### Calculated substitution energy and distance to the site's neighbours of point defects in crystals that contain aluminium

This page collects calculated substitution energy and distance to the site's neighbours for 12 point defects in crystals that contain aluminium. The calculations were carried out in UPET at the PET-OMat-S level.

```
crystal,crystal structure,defect,substitution energy (eV),mean distance to neighbours (Å)
Al5InN6,Cm,"B-doped, cell of 24 atoms",3.0,1.719
AlN,–,"Ge-doped, sheet, cell of 32 atoms",2.3,1.790
AlGa3O6,R3,"Ge-doped, cell of 40 atoms",4.7,1.946
Al4As3P,P-43m,"Ni-doped, cell of 32 atoms",2.3,2.346
AlCl3,–,"Si-doped, sheet, cell of 32 atoms",3.4,2.356
Al2CoRu,Heusler,"Zn-doped, cell of 32 atoms",1.1,2.608
Al5GaAs6,P3m1,"In-doped, cell of 48 atoms",0.4,2.614
AlAs,NiAs type,"Si-doped, cell of 72 atoms",1.2,2.615
AlCu3,P4/mmm,"Sn-doped, cell of 32 atoms",1.0,2.686
Al2In3Sb3As2,R3m,"Cd-doped, cell of 30 atoms",0.1,2.802
GaAlSb2,R3m,"Sn-doped, cell of 28 atoms",0.6,2.860
Ti2NbAl9,C2/m,"Hg-doped, cell of 24 atoms",1.4,2.892
```

A tendency can be seen for the distance to the site's neighbours to be smaller in crystals whose substitution energy is higher. Hg-doped Ti2NbAl9 and In-doped Al5GaAs6 go against this. Although the substitution energy of Hg-doped Ti2NbAl9 (1.4 eV) is higher than that of In-doped Al5GaAs6 (0.4 eV), a larger distance to the site's neighbours is obtained for Hg-doped Ti2NbAl9: 2.892 Å against 2.614 Å.

A further exception is seen for Si-doped AlCl3 and Ge-doped AlN, where Si-doped AlCl3 has the higher substitution energy (3.4 eV vs. 2.3 eV) while its distance to the site's neighbours, 2.356 Å, is larger than that of Ge-doped AlN, 1.790 Å. The highest substitution energy in the table is found for Ge-doped AlGa3O6 (4.7 eV), the lowest for Cd-doped Al2In3Sb3As2 (0.1 eV). All defects are taken as neutral. Their energies are given for atoms exchanged with the pure elements.